### Calculated maximum atomic spin moment and volume per atom of crystals of three elements

Using PBE in the unnamed code, I worked out the maximum atomic spin moment and volume per atom for 15 crystals of three elements, and these calculated values make up the table below.

| crystal | max. spin moment of an atom (μB) | volume per atom (Å³) |
|---|---|---|
| GdGa3O6 (R3) | 6.763 | 11.2 |
| EuGdO2 (R3m) | 6.747 | 20.0 |
| MnCdTe2 (P4/mmm) | 4.420 | 26.8 |
| MnPd2Sb (Pm-3m) | 3.990 | 17.2 |
| VMnO3 (R-3) | 3.683 | 10.3 |
| Mn3Co2Ni (P4/mmm) | 3.191 | 11.9 |
| FePdPt (Cm) | 3.164 | 14.6 |
| MnFe4Ni11 (Cm) | 3.050 | 11.3 |
| CrCoAs (P-62m) | 2.508 | 13.0 |
| K3MoBr6 (Fm-3m) | 2.115 | 37.2 |
| ScFeGe (P-62m) | 1.946 | 16.0 |
| MgRuO3 (R3c) | 1.109 | 10.6 |
| Ir6MoSi6 (P6/mmm) | 1.027 | 14.8 |
| V4SeS7 (R3m) | 0.837 | 18.1 |
| VWSi2 (Pmc2_1) | 0.569 | 13.9 |

GdGa3O6 comes out with the largest maximum atomic spin moment in the table, 6.763 μB, whilst VWSi2 has the smallest maximum atomic spin moment, 0.569 μB. I could not find a clear connection between the volume per atom and the maximum atomic spin moment in these results. The mean maximum atomic spin moment is 4.575 μB for the 4 crystals that contain oxygen and 2.438 μB for all the others. With nearly equal volume per atom, 11.2 Å³ for GdGa3O6 and 11.3 Å³ for MnFe4Ni11, the two crystals still have a clearly different maximum atomic spin moment, 6.763 μB and 3.050 μB.

The volumes here come from PBE, which usually overestimates them a little, so the densities are likely to be slightly low.